Calculated values of density of states near the Fermi level and work function for films with (010) faces

The table below lists 10 films with (010) faces together with their density of states near the Fermi level and work function, all of which were calculated with vdW-DF-cx in SIESTA. The structures used here were not relaxed with the same method but had been relaxed beforehand with PBE.

| crystal | crystal structure | film | DOS within 0.2 eV of the Fermi level (states/eV per atom) | work function (eV) |
|---|---|---|---|---|
| Ba3Al2Si2(010) | Immm | 12.8 Å | 0.592 | 1.897 |
| WMoC(010) | P2_12_12 | 5.2 Å | 0.650 | 3.532 |
| Sc2Pt3Si2(010) | Pbam | 8.7 Å | 0.497 | 3.537 |
| Ru2AsP(010) | Pmc2_1 | 13.0 Å | 0.510 | 3.973 |
| In3Ag2Au3Pd4(010) | Imm2 | 18.9 Å | 0.375 | 4.327 |
| TaW(010) | Cmmm | 9.3 Å | 0.781 | 4.441 |
| W3MoSi8(010) | Cmmm | 3.9 Å | 1.118 | 4.495 |
| PdPtSiGe(010) | Pmc2_1 | 18.5 Å | 0.393 | 4.669 |
| PdPtSi2(010) | Pmc2_1 | 18.2 Å | 0.417 | 4.779 |
| CoNiPt(010) | Imm2 | 7.3 Å | 1.442 | 4.808 |

CoNiPt(010) stands out with a work function of 4.808 eV, the largest in the table, while the work function of Ba3Al2Si2(010), at 1.897 eV, is the smallest. The density of states near the Fermi level does not appear to follow the work function in any clear way for these crystals. A close similarity in work function does not guarantee one in density of states near the Fermi level. PdPtSi2(010) (4.779 eV) and CoNiPt(010) (4.808 eV) are a case in point, with a density of states near the Fermi level of 0.417 states/eV per atom and 1.442 states/eV per atom. The 3 crystals that contain palladium have a mean work function of 4.592 eV, compared with 3.812 eV for the remaining ones.